Calculated minimum optical phonon frequency and volume per atom for crystals that contain germanium

For 11 crystals that contain germanium, the minimum optical phonon frequency and volume per atom were calculated at the PBE+D3(BJ) level in CP2K. The results are tabulated below.

| crystal | min. optical phonon at Γ (cm⁻¹) | volume per atom (Å³) |
|---|---|---|
| SiGe9 (I-4m2) | 61 | 22.99 |
| GeSn2Se6 (C2/m) | 46 | 24.51 |
| RbGeIBr2 (P4/mmm) | -61 | 35.38 |
| GePb2C (P-4m2) | 43 | 25.07 |
| GeSeS (P3m1) | 152 | 20.84 |
| GeSn4C3 (P-43m) | 93 | 19.28 |
| GePbP2 (R3m) | 46 | 27.35 |
| SrCaGe2O6 (P4/mmm) | 96 | 11.14 |
| SiGe3 (P3m1) | 53 | 22.30 |
| Ge3Pb (P3m1) | 30 | 27.57 |
| CdGeCl6 (R3) | 49 | 25.20 |

The minimum optical phonon frequency ranged from -61 cm⁻¹ for RbGeIBr2 to 152 cm⁻¹ for GeSeS. In most cases, the crystals with the higher minimum optical phonon frequency showed the smaller volume per atom. The trend did not hold for GePbP2 compared with GePb2C. Although GePbP2 had the higher minimum optical phonon frequency (46 cm⁻¹ versus 43 cm⁻¹), its volume per atom (27.35 Å³) was larger than that of GePb2C (25.07 Å³). The phonon frequencies were tabulated with imaginary values listed as negative numbers. Where a negative frequency appeared, the structure was judged not to be stable in this form.